### Values of volume per atom and density calculated for crystals of space group Pm-3m

For 13 crystals of space group Pm-3m, the volume per atom and density were calculated with PBE. The calculations were performed with the unnamed plane-wave code, and the results are collected in the table. Unlike the other columns, the mean atomic mass is not obtained from the calculations but from the formula of each crystal.

\begin{tabular}{lrrr}
\hline
crystal & volume per atom (Å³) & density (g/cm³) & mean atomic mass (u) \\
\hline
ZnBe3Se4 & 16.54 & 5.1 & 51 \\
Be & 10.34 & 1.4 & 9 \\
Si5P3 & 15.60 & 3.1 & 29 \\
Sc3CoAs & 24.26 & 3.7 & 54 \\
Na4Pd & 34.47 & 1.9 & 40 \\
Ag4Sn & 28.07 & 6.5 & 110 \\
Pd & 17.89 & 9.9 & 106 \\
Sc6WS & 22.04 & 4.6 & 61 \\
SnPb3Se4 & 29.53 & 7.4 & 132 \\
Y3AlN4 & 13.65 & 5.3 & 44 \\
Ta4H3 & 11.34 & 15.2 & 104 \\
LuSc4Se3 & 22.26 & 5.5 & 74 \\
Na3CuBi & 42.30 & 2.7 & 68 \\
\hline
\end{tabular}

Where the density is higher, the mean atomic mass is mostly higher too. Counter to this tendency, the mean atomic mass of Y3AlN4 (44 u) is lower than that of Na3CuBi (68 u), even though the density of Y3AlN4 is higher (5.3 g/cm³ vs 2.7 g/cm³). Na3CuBi is less dense than Y3AlN4 even though its atoms are heavier on average. This follows from the volume per atom, which is 42.30 Å³ for Na3CuBi and 13.65 Å³ for Y3AlN4. A further exception is found for Ta4H3 and Ag4Sn: Ta4H3 has the higher density of the two (15.2 g/cm³ against 6.5 g/cm³), yet its mean atomic mass (104 u) is lower than that of Ag4Sn (110 u). Since density is the mean atomic mass divided by the volume per atom, the lower density of Ag4Sn relative to Ta4H3 results from the larger volume taken up by its atoms (28.07 Å³ against 11.34 Å³), despite their greater mass. The density ranges from 1.4 g/cm³ for Be to 15.2 g/cm³ for Ta4H3.